## Computed minimum direct gaps for crystals of three elements

The following table summarizes the minimum direct gaps of 15 crystals of three elements, as calculated with GPAW 26.7.0 at the GLLB-SC level. The atomic positions and cell parameters had been optimized with PBE before these calculations were performed. The values of the mean atomic mass follow from the formula of each crystal and are not computed quantities.

| crystal | structure | minimum direct gap (eV) | mean atomic mass (u) |
|---|---|---|---|
| Mg3Te2Se | P3m1 | 3.776 | 68 |
| NaIO4 | I4_1/a | 4.589 | 36 |
| NaNO3 | R32 | 5.805 | 17 |
| ZrHf3O8 | P-4m2 | 7.492 | 63 |
| Al5InN6 | Cm | 3.982 | 28 |
| MgSiN2 | P3m1 | 3.245 | 20 |
| ZnBeO2 | P3m1 | 4.163 | 27 |
| Ga2InP3 | Cmc2_1 | 1.964 | 58 |
| NaHO | P2_1/m | 6.878 | 13 |
| AlTlO2 | Fd-3m | 4.887 | 66 |
| HgPbS2 | R3m | 1.647 | 118 |
| ZrTiO4 | P-42_1m | 4.490 | 34 |
| Sc2InN3 | C2/m | 2.821 | 41 |
| HfTi3O8 | P2 | 4.857 | 38 |
| CdSnF6 | R-3 | 7.267 | 43 |

When the mean atomic mass is compared with the minimum direct gap, no clear pattern emerges.